All 19 point defects in crystals that contain scandium in the table were calculated in MACE with MACE-MPA-0, and the distance to the site's neighbours, change in volume per atom and substitution energy given are the resulting values.

```
crystal       crystal structure                                                               defect  mean distance to neighbours (Å)  change in volume (%)  substitution energy (eV)
YSc3AlN5                    R3m                                            C-doped, cell of 30 atoms                             2.34                 0.864                       3.7
KMgScN2                   P-4m2                                           Bi-doped, cell of 40 atoms                             2.32                 7.816                       2.6
ScAl2In3N6                 P31m                                           Hg-doped, cell of 36 atoms                             2.28                 0.739                       2.6
Sc2Al2InN5                 R-3m                                           Ga-doped, cell of 40 atoms                             2.15                 0.500                       2.2
ScCu                  CsCl type                                            W-doped, cell of 32 atoms                             2.75                -2.548                       2.1
ScInN2                   P4/mmm                                           Se-doped, cell of 32 atoms                             2.53                 4.345                       2.0
ScTaC2                     R-3m                                            B-doped, cell of 28 atoms                             2.32                 0.941                       1.2
Sc3GaN4                    R-3m                                           Ge-doped, cell of 32 atoms                             2.12                -0.098                       1.1
Sc2Ge3Te3Se3               C2/m                                           As-doped, cell of 33 atoms                             2.76                -0.449                       0.7
Sc4C3                     I-43d                                            Y-doped, cell of 56 atoms                             2.38                 0.832                       0.6
Y3ScCu4                   Im-3m                                           Sr-doped, cell of 32 atoms                             3.22                 2.172                       0.5
ScAl                       R-3m  Cd-doped, +4.5% biaxial strain in the (111) plane, cell of 32 atoms                             3.03                 0.312                       0.2
ScTaB4                     Pmmm                                           Zr-doped, cell of 24 atoms                             2.50                 0.888                       0.0
ScAg                  CsCl type                                           Au-doped, cell of 32 atoms                             2.95                -0.213                      -1.1
ScBS3                     I-4m2                                           Be-doped, cell of 25 atoms                             2.20                 1.306                      -1.5
ScGaN2                     R-3m   Al-doped, +1% biaxial strain in the (0001) plane, cell of 28 atoms                             2.13                -0.292                      -2.1
Sc3Ga2InN6                   Cm                                            O-doped, cell of 24 atoms                             2.28                 0.029                      -3.0
YSc3InN5                    R3m                                            O-doped, cell of 30 atoms                             2.35                -0.311                      -3.0
YSc2N3                     Immm                                            O-doped, cell of 30 atoms                             2.38                -0.633                      -3.5
```

The distance to the site's neighbours is largest for Sr-doped Y3ScCu4 and smallest for Ge-doped Sc3GaN4, at 3.22 Å and 2.12 Å respectively. The table shows no clear relationship between the distance to the site's neighbours and the substitution energy. The distance to the site's neighbours of Bi-doped KMgScN2 and of O-doped YSc3InN5 is nearly identical, at 2.32 Å and 2.35 Å, yet the substitution energy is 2.6 eV for Bi-doped KMgScN2 and -3.0 eV for O-doped YSc3InN5. Averaged over the 10 entries that contain nitrogen, the distance to the site's neighbours comes to 2.29 Å, against 2.68 Å for the remaining crystals.